For 9 crystals of space group Pm, longitudinal speed of sound, Debye temperature and minimum optical phonon frequency were calculated with SevenNet-l3i5, using SevenNet 0.13.0. The results are tabulated below.

```
crystal,longitudinal speed of sound (km/s),elastic Debye temperature (K),min. optical phonon at Γ (cm⁻¹)
ZrHfGe2O8,4.5,313,68.5
Ni3IrSi4,5.6,363,106.4
Mg3CdHg2Te6,3.0,149,16.2
MnAl5Co2NiPt,5.8,389,81.4
TaSi3Ge2C2,5.5,346,73.4
Zn2Pb2Se3S,3.1,161,31.5
InCu2Ag,3.7,194,61.1
Nb2WCN2,6.2,415,69.0
ZrHf3Si2Ge2,4.5,306,73.8
```

Crystals with a higher minimum optical phonon frequency mostly have a higher longitudinal speed of sound as well. The tendency does not hold for Ni3IrSi4 and Nb2WCN2. Despite a higher minimum optical phonon frequency (106.4 cm⁻¹ against 69.0 cm⁻¹), Ni3IrSi4 has a lower longitudinal speed of sound, 5.6 km/s against 6.2 km/s.

At the top of the minimum optical phonon frequency range is Ni3IrSi4 with 106.4 cm⁻¹. At the bottom is Mg3CdHg2Te6 with 16.2 cm⁻¹. For the 3 crystals that contain silicon, the mean minimum optical phonon frequency comes to 84.5 cm⁻¹. The other crystals give 54.6 cm⁻¹.